Table of maximum shift of a host atom and defect formation energy for point defects in crystals that contain silicon

Calculations with PBE in GPAW 26.7.0 gave maximum shift of a host atom and defect formation energy for 9 point defects in crystals that contain silicon. The table collects the results.

```json
[
  {"crystal": "W2MoSi5Ge", "crystal structure": "Cm", "defect": "Si vacancy (next to 1 Ge, 1 Mo, 4 Si and 4 W), cell of 26 atoms", "max. shift of a host atom (Å)": 0.136, "defect formation energy (eV)": 2.50},
  {"crystal": "Si5Ge", "crystal structure": "P3m1", "defect": "Ge-on-Si antisite (site 4 of 10), cell of 48 atoms", "max. shift of a host atom (Å)": 0.047, "defect formation energy (eV)": 0.06},
  {"crystal": "Si3Ge", "crystal structure": "P2/m", "defect": "Si interstitial, cell of 33 atoms", "max. shift of a host atom (Å)": 1.431, "defect formation energy (eV)": 3.39},
  {"crystal": "Ru4Si3Ge", "crystal structure": "R3", "defect": "Ru vacancy (next to 1 Ge, 6 Ru and 6 Si), cell of 31 atoms", "max. shift of a host atom (Å)": 0.199, "defect formation energy (eV)": 1.44},
  {"crystal": "Si3Ge4Sn", "crystal structure": "Amm2", "defect": "Si-on-Sn antisite, −2% biaxial strain in the (001) plane, cell of 32 atoms", "max. shift of a host atom (Å)": 0.183, "defect formation energy (eV)": -0.49},
  {"crystal": "SiGe", "crystal structure": "Imm2", "defect": "Si-on-Ge antisite (site 4 of 5), cell of 50 atoms", "max. shift of a host atom (Å)": 0.045, "defect formation energy (eV)": -0.08},
  {"crystal": "HfSiO4", "crystal structure": "F-43m", "defect": "Si-on-Hf antisite, cell of 24 atoms", "max. shift of a host atom (Å)": 0.262, "defect formation energy (eV)": 3.18},
  {"crystal": "Si13Ge3", "crystal structure": "Cm", "defect": "Si vacancy (site 11 of 13), cell of 31 atoms", "max. shift of a host atom (Å)": 0.829, "defect formation energy (eV)": 2.73},
  {"crystal": "Si6Ge5Sn", "crystal structure": "P3m1", "defect": "Si vacancy (site 4 of 6), cell of 35 atoms", "max. shift of a host atom (Å)": 1.977, "defect formation energy (eV)": 2.60}
]
```

A higher defect formation energy mostly goes with a larger maximum shift of a host atom. This is a tendency, not a strict rule. One exception is the Ge-on-Si antisite in Si5Ge. Its defect formation energy of 0.06 eV exceeds the −0.49 eV of the Si-on-Sn antisite in Si3Ge4Sn. Its maximum shift of a host atom, 0.047 Å, is nevertheless smaller than the 0.183 Å of the Si-on-Sn antisite in Si3Ge4Sn. Of the crystals in the table, the Si vacancy in Si6Ge5Sn has the largest maximum shift of a host atom, at 1.977 Å. The smallest maximum shift of a host atom belongs to the Si-on-Ge antisite in SiGe, at 0.045 Å.